# Results for point defects in crystals that contain nitrogen: maximum atomic spin moment and maximum gap near the Fermi level

Each row gives the calculated maximum atomic spin moment and maximum gap near the Fermi level for one of 11 point defects in crystals that contain nitrogen. The calculations used TASK, run in VASP. All structures had been relaxed with r2SCAN before these calculations.

\begin{tabular}{lrrrr}
\hline
crystal & crystal structure & defect & max. spin moment of an atom (μB) & max. gap near the Fermi level (eV) \\
\hline
BeSiN2 & Pna2\_1 & In-doped, cell of 32 atoms & 0.22 & 6.05 \\
Mg3MoN4 & Pmn2\_1 & Ga-doped, cell of 32 atoms & 0.27 & 3.44 \\
SiGe4SnN8 & I-4 & Al-doped, cell of 28 atoms & 0.12 & 2.87 \\
AlN & zinc blende & Mn-doped, cell of 54 atoms & 3.80 & 2.64 \\
MgCN2 & P6\_3/mmc & Au-doped, cell of 72 atoms & 0.44 & 2.56 \\
Ge3N4 & P31c & Nb-doped, cell of 28 atoms & 0.76 & 2.53 \\
GaN & wurtzite & Na-doped, cell of 36 atoms & 0.32 & 2.49 \\
CuBC4N4 & P-43m & Al-doped, cell of 40 atoms & 0.17 & 2.49 \\
MgSiN2 & Pna2\_1 & V-doped, cell of 32 atoms & 1.07 & 2.43 \\
ZnN6 & C2 & Ag interstitial, cell of 29 atoms & 0.19 & 1.85 \\
Mg3BN3 & P4/mmm & Ge-doped, cell of 56 atoms & 0.13 & 1.08 \\
\hline
\end{tabular}

The maximum gap near the Fermi level ranges from 1.08 eV for Ge-doped Mg3BN3 to 6.05 eV for In-doped BeSiN2. Knowing the maximum gap near the Fermi level of a crystal in this table says little about its maximum atomic spin moment.